Calculations with PBE+D3(BJ), performed in VASP, yield the change in volume per atom, maximum gap near the Fermi level and distance to the site's neighbours of the 8 point defects in crystals that contain sulfur listed below.

| crystal | crystal structure | defect | change in volume (%) | max. gap near the Fermi level (eV) | mean distance to neighbours (Å) |
|---|---|---|---|---|---|
| W2Se3S | C2/m | 16.7% Cl | -0.789 | 0.321 | 2.542 |
| WMoS4 | P-6m2 | In-doped, +3% biaxial strain in the (0001) plane, cell of 24 atoms | -0.452 | 0.500 | 2.549 |
| Ga4In2Se3S3 | Cm | 8.33% Si | -0.144 | 0.691 | 2.341 |
| HfSeS | P3m1 | Y-doped, cell of 27 atoms | 0.727 | 0.729 | 2.740 |
| Sb2S3 | R-3m | Bi-doped, +1.5% biaxial strain in the (0001) plane, cell of 35 atoms | 0.806 | 0.354 | 3.015 |
| ZrHf3S8 | C2/m | 12.5% Br | 1.370 | 0.548 | 2.757 |
| TiS3 | P2_1/m | 12.5% Sc | 1.479 | 0.219 | 2.605 |
| CuBiSCl2 | Cmcm | 25% Br | 5.484 | 0.555 | 2.912 |

For the crystals in the table, the maximum gap near the Fermi level does not follow the distance to the site's neighbours in any evident way. The largest maximum gap near the Fermi level in the table belongs to Y-doped HfSeS, with 0.729 eV, and the smallest to TiS3 with 12.5% Sc, with 0.219 eV.